### Values of band gaps in crystals that contain phosphorus

The following table gives calculated band gaps for 11 crystals that contain phosphorus. The calculations used r2SCAN as implemented in VASP 6.6.1. Before these calculations, the structures had been relaxed using PBE. Unlike the other columns, the mean atomic mass derives from the formula rather than from the calculations.

\begin{tabular}{lrrr}
\hline
crystal & structure & band gap (eV) & mean atomic mass (u) \\
\hline
Na3PH6O7 & R3 & 5.2 & 12.82 \\
Al2GaP3 & Imm2 & 2.0 & 36.10 \\
Al2AsP & Pm & 1.7 & 39.96 \\
CsCrP2Se7 & C2 & 1.4 & 72.70 \\
KSiSn2P3 & Pmc2\_1 & 1.3 & 56.79 \\
Al2Ga3As4P & R3m & 1.1 & 59.38 \\
InBPN & R3m & 0.2 & 42.65 \\
Nb2AsP & Cm & 0.0 & 72.93 \\
HgPSe2 & R-3m & 0.0 & 97.38 \\
In2PCl & R-3m & 0.0 & 74.02 \\
MgVAsP & P-6m2 & 0.0 & 45.29 \\
\hline
\end{tabular}

Crystals with a larger band gap generally have a lower mean atomic mass. Take CsCrP2Se7 and InBPN. The band gap of CsCrP2Se7 is larger, 1.4 eV against 0.2 eV, but its mean atomic mass, 72.70 u, is higher than that of InBPN, 42.65 u. The tendency is also broken by Al2Ga3As4P and MgVAsP, since the larger band gap belongs to Al2Ga3As4P (1.1 eV, against 0.0 eV for MgVAsP) while Al2Ga3As4P has the higher mean atomic mass (59.38 u, against 45.29 u).